For 6 crystals of space group P-3m1, the table lists lattice parameter a and elastic constant C12 as calculated at the r2SCAN level in GPAW.

| crystal | a (Å) | C12 (GPa) |
|---|---|---|
| NaAu3Se2 | 5.878 | 27 |
| K2BaS2 | 4.857 | 20 |
| BaCd2As2 | 4.548 | 29 |
| BaCd2P2 | 4.425 | 32 |
| BaAg2S2 | 4.395 | 36 |
| SiGe | 3.913 | 47 |

Crystals with a higher elastic constant C12 mostly have a smaller lattice parameter a. NaAu3Se2 and K2BaS2 go against this: NaAu3Se2 has the higher elastic constant C12 of the two (27 GPa against 20 GPa), yet its lattice parameter a is larger (5.878 Å against 4.857 Å). The elastic constant C12 is highest for SiGe and lowest for K2BaS2.